Computed minimum optical phonon frequency and lattice parameter a for crystals of space group P4/nmm that contain fluorine

The minimum optical phonon frequency and lattice parameter a shown here for 10 crystals of space group P4/nmm that contain fluorine come from SevenNet-0 calculations run in SevenNet.

| crystal | min. optical phonon at Γ (cm⁻¹) | a (Å) |
|---|---|---|
| SrCuOF | −183 | 3.685 |
| CaAgOF | −170 | 3.725 |
| BaCuOF | −148 | 3.847 |
| SrAgOF | −146 | 3.848 |
| CuPbOF | −105 | 3.780 |
| Sb2POF | −88 | 3.823 |
| BaCdSbF | 38 | 4.603 |
| BaZnNF | 41 | 3.834 |
| BaCdAsF | 43 | 4.444 |
| BaCdPF | 46 | 4.382 |

The lattice parameter a and the minimum optical phonon frequency mostly move together, so a larger lattice parameter a usually means a higher minimum optical phonon frequency. Not every pair fits. The lattice parameter a of BaCuOF is larger than that of CuPbOF (3.847 Å against 3.780 Å), and still the minimum optical phonon frequency of BaCuOF is lower (−148 cm⁻¹ against −105 cm⁻¹). The same happens with SrAgOF and Sb2POF: SrAgOF has the larger lattice parameter a, 3.848 Å versus 3.823 Å, while its minimum optical phonon frequency is lower, −146 cm⁻¹ versus −88 cm⁻¹. Although the lattice parameter a of BaCuOF (3.847 Å) is close to that of BaZnNF (3.834 Å), the minimum optical phonon frequency is quite different: −148 cm⁻¹ for BaCuOF and 41 cm⁻¹ for BaZnNF. Heads-up on the phonon frequencies: negative entries mark imaginary frequencies, which show that the structure is unstable in this form.